The table below gives the mean nearest-neighbour distance and electron affinity of 16 films with (110) faces. I calculated all values with PBE in VASP.

```
crystal         crystal structure                     film  mean nearest-neighbour distance (Å)  electron affinity (eV)
ZnBeSe2(110)                I-42d                    7.8 Å                                 2.26                    3.25
CsRbPtCl6(110)              F-43m                   14.7 Å                                 2.62                    4.89
Mg3Zn2O5(110)              I4/mmm                    4.3 Å                                 2.12                    3.04
AgIO4(110)                  I-42m                   14.7 Å                                 1.90                    6.53
LiF(110)                rock salt                   10.1 Å                                 1.96                    1.09
ZrTiO4(110)                Pmc2_1                   10.8 Å                                 1.89                    4.20
CuInS2(110)                 I-42d                    3.9 Å                                 2.32                    4.04
MgZn2O3(110)                    –  10 Å, Mg at the surface                                 1.95                    3.80
BP(110)               zinc blende                   16.1 Å                                 1.95                    5.10
YScN2(110)                 P4/mmm                    9.5 Å                                 2.25                    3.01
Li3Sb(110)                  Fm-3m                    4.6 Å                                 2.65                    2.89
HgSe(110)             zinc blende                   15.5 Å                                 2.67                    5.17
MgO(110)                        –  14 Å, Mg at the surface                                 2.07                    2.58
TiCoSb(110)          half-Heusler                    6.2 Å                                 2.46                    4.18
InN(110)              zinc blende                    5.3 Å                                 2.11                    4.57
NaCl(110)                       –   8 Å, Na at the surface                                 2.73                    2.05
```

Among these crystals, the electron affinity reaches its maximum of 6.53 eV for AgIO4(110) and its minimum of 1.09 eV for LiF(110). I find no clear connection between the electron affinity and the mean nearest-neighbour distance of these crystals. Although the electron affinity is almost equal for BP(110) (5.10 eV) and HgSe(110) (5.17 eV), the mean nearest-neighbour distance is 1.95 Å for BP(110) and 2.67 Å for HgSe(110).